# Calculated density of states near the Fermi level and outward shift of the neighbours of nitrogen vacancies

The table below lists the density of states near the Fermi level and outward shift of the neighbours of 9 nitrogen vacancies, calculated with r2SCAN in the unnamed plane-wave code.

```
crystal     crystal structure                                                                                         defect  DOS within 0.4 eV of the Fermi level (states/eV per atom)  mean outward shift of neighbours (Å)
Zr4C3N                  Pm-3m                                                                    N vacancy, cell of 31 atoms                                                        0.2                                 0.092
In8As5N3                I-4m2                                                      N vacancy (site 1 of 2), cell of 31 atoms                                                        0.2                                 0.086
TiNbCN                  P-6m2                                            N vacancy (next to 1 Nb and 4 Ti), cell of 35 atoms                                                        0.5                                 0.082
MgHf3N4                 Pm-3m                                            N vacancy (next to 4 Hf and 2 Mg), cell of 31 atoms                                                        0.2                                 0.061
Zr2HfN3                    Cm                                                      N vacancy (site 1 of 6), cell of 35 atoms                                                        0.3                                 0.034
ZrN                 rock salt                                                                    N vacancy, cell of 53 atoms                                                        0.3                                 0.028
TiTaNb2N4                P3m1  N vacancy (next to 3 Ta and 3 Ti), +1.5% biaxial strain in the (0001) plane, cell of 31 atoms                                                        0.3                                 0.007
TaW2Mo2N5               P-6m2                                                      N vacancy (next to 6 W), cell of 39 atoms                                                        0.4                                −0.041
AlIn5Sb4N2                 Pm                                                      N vacancy (site 1 of 2), cell of 23 atoms                                                        0.2                                −0.089
```

Here the outward shift of the neighbours varies without clear regard to the density of states near the Fermi level. The largest outward shift of the neighbours in the table belongs to the N vacancy in Zr4C3N (0.092 Å), the smallest to the N vacancy in AlIn5Sb4N2 (−0.089 Å).